Here you find calculated effective hole mass and band gap for 6 crystals of space group P2_1/c. The method is GLLB-SC, and the program is GPAW. Before these calculations, the structures were relaxed with a different method, PBEsol. The mean atomic mass is not a calculated result. It follows from the formula.

```
crystal   hole mass (mₑ)  mean atomic mass (u)  band gap (eV)
SrGa2As2             0.6                 75.38           1.85
RuOsP4               0.3                 69.20           1.04
YScGa2O6             1.5                 36.93           4.61
Zn3P2O8              2.4                 29.70           6.43
TiO2                 1.3                 26.62           4.21
LiBO2                2.3                 12.44           9.63
```

- RuOsP4 has the smallest effective hole mass of all entries. Zn3P2O8 has the largest effective hole mass.
- Crystals with a larger band gap tend to have a larger effective hole mass as well.
- Compare LiBO2 (band gap 9.63 eV, effective hole mass 2.3 mₑ) with Zn3P2O8 (band gap 6.43 eV, effective hole mass 2.4 mₑ). LiBO2 has the larger band gap, yet the smaller effective hole mass.